Crystals that contain gallium: Debye temperature, estimated Vickers hardness and longitudinal speed of sound

The Debye temperature, estimated Vickers hardness and longitudinal speed of sound were calculated for 12 crystals that contain gallium. The method is PBEsol+D3(BJ). The program is SIESTA.

| crystal | structure | elastic Debye temperature (K) | estimated Vickers hardness (GPa) | longitudinal speed of sound (km/s) |
|---|---|---|---|---|
| GaN | wurtzite | 598.0 | 15.2 | 7.20 |
| AlGaPN | R3m | 512.7 | 8.6 | 6.95 |
| GaP | wurtzite | 426.2 | 7.7 | 6.08 |
| Ga3AsPN | Imm2 | 402.9 | 7.8 | 5.64 |
| Ga2AsP | P-4m2 | 374.1 | 7.1 | 5.42 |
| Ga2AsP | P3m1 | 371.6 | 7.0 | 5.41 |
| Ga3As2P | P3m1 | 360.2 | 6.9 | 5.26 |
| GaAs | Pa-3 | 335.7 | 6.8 | 4.80 |
| GaAs | wurtzite | 329.1 | 6.4 | 4.88 |
| GaIn3P4 | P-43m | 318.1 | 5.4 | 5.08 |
| GaInAsP | Pmm2 | 311.9 | 5.6 | 4.90 |
| GaSb | zinc blende | 260.4 | 4.9 | 4.19 |

The Debye temperature and the longitudinal speed of sound tend to rise together. A higher Debye temperature mostly goes with a higher longitudinal speed of sound. Compare GaAs (Pa-3) and GaIn3P4. GaAs (Pa-3) has a higher Debye temperature, 335.7 K against 318.1 K. Yet its longitudinal speed of sound is lower, 4.80 km/s against 5.08 km/s. The mean longitudinal speed of sound is 6.60 km/s for the crystals that contain nitrogen. There are 3 of them. The mean for all other crystals is 5.11 km/s.